## Crystals of space group P3m1 that contain hydrogen: formation energy, mean nearest-neighbour distance and band gap

This table contains formation energy, mean nearest-neighbour distance and band gap of 10 crystals of space group P3m1 that contain hydrogen. The values come from r2SCAN calculations run in VASP 6.6.1.

| crystal | formation energy (eV/atom) | mean nearest-neighbour distance (Å) | band gap (eV) |
|---|---|---|---|
| ZnAg2SnH8 | 0.4797 | 1.69 | 0.00 |
| ZnAg2GeH8 | 0.4188 | 1.62 | 0.00 |
| ZnAg2SiH8 | 0.3782 | 1.60 | 0.00 |
| MgInBiH6 | 0.2809 | 1.87 | 0.69 |
| KMgBiH6 | 0.0923 | 1.91 | 2.84 |
| CsMgBiH6 | 0.0796 | 1.94 | 3.11 |
| KYMgH6 | -0.3406 | 2.02 | 2.34 |
| KLaMgH6 | -0.4365 | 2.06 | 3.25 |
| SrAlSiH | -0.5273 | 2.11 | 0.89 |
| SrAlGeH | -0.6159 | 2.12 | 1.01 |

Crystals with a larger mean nearest-neighbour distance tend to have a lower formation energy. ZnAg2SnH8 and ZnAg2SiH8 do not follow this tendency. ZnAg2SnH8 has the larger mean nearest-neighbour distance (1.69 Å against 1.60 Å), but its formation energy is higher (0.4797 eV/atom against 0.3782 eV/atom). Averaged over the 3 entries that contain zinc, the formation energy is 0.4256 eV/atom, compared with -0.2096 eV/atom for the rest.

These calculations do not show whether all of these crystals can be made. Some of them exist only on paper.